Here we collect 13 tin-doped crystals together with their change in volume per atom and substitution energy. Every value was calculated with PBEsol, using GPAW.

| crystal | crystal structure | defect | change in volume (%) | substitution energy (eV) |
|---|---|---|---|---|
| CdTe | zinc blende | Sn-doped, cell of 32 atoms | 1.97 | 1.146 |
| HfTi3C2N2 | P4/mmm | Sn-doped, cell of 32 atoms | 1.93 | 5.894 |
| Rb3Sb | P6_3/mmc | Sn-doped, cell of 24 atoms | 1.89 | 1.482 |
| Al2InP3 | P3m1 | Sn-doped, cell of 24 atoms | 1.76 | 1.728 |
| GaAlAs2 | P3m1 | Sn-doped, cell of 36 atoms | 1.71 | 1.168 |
| Si3As4 | P-43m | Sn-doped, cell of 28 atoms | 1.62 | 0.875 |
| SiGe | Imm2 | Sn-doped, cell of 32 atoms | 1.50 | 0.410 |
| ZrCuSiAs | P4/nmm | Sn-doped, cell of 32 atoms | 1.26 | 1.315 |
| InCuSe2 | I-42d | Sn-doped, cell of 32 atoms | 0.75 | 0.911 |
| Li3Al2 | R-3m | Sn-doped, +1% biaxial strain in the (0001) plane, cell of 35 atoms | 0.42 | −0.609 |
| Al3Ga3Sb4As2 | Cm | Sn-doped, cell of 24 atoms | −0.03 | 0.781 |
| Al3SbAs2 | P3m1 | Sn-doped, cell of 24 atoms | −0.14 | 0.944 |
| Ga3SbAs2 | P3m1 | Sn-doped, cell of 24 atoms | −0.18 | 0.541 |

Of all the crystals in the table, Sn-doped HfTi3C2N2 has the highest substitution energy, 5.894 eV, and Sn-doped Li3Al2 the lowest, −0.609 eV. Crystals with a larger change in volume per atom mostly have a higher substitution energy as well.

One exception: Sn-doped SiGe has a larger change in volume per atom than Sn-doped Al3SbAs2 (1.50 % against −0.14 %), while its substitution energy is lower (0.410 eV against 0.944 eV). Compare also Sn-doped CdTe with Sn-doped Al2InP3: with 1.97 % against 1.76 %, the change in volume per atom of Sn-doped CdTe is larger, and still the substitution energy of Sn-doped CdTe is lower, at 1.146 eV against 1.728 eV for Sn-doped Al2InP3.

Each defect is neutral, and its energy assumes that atoms are exchanged with the pure elements.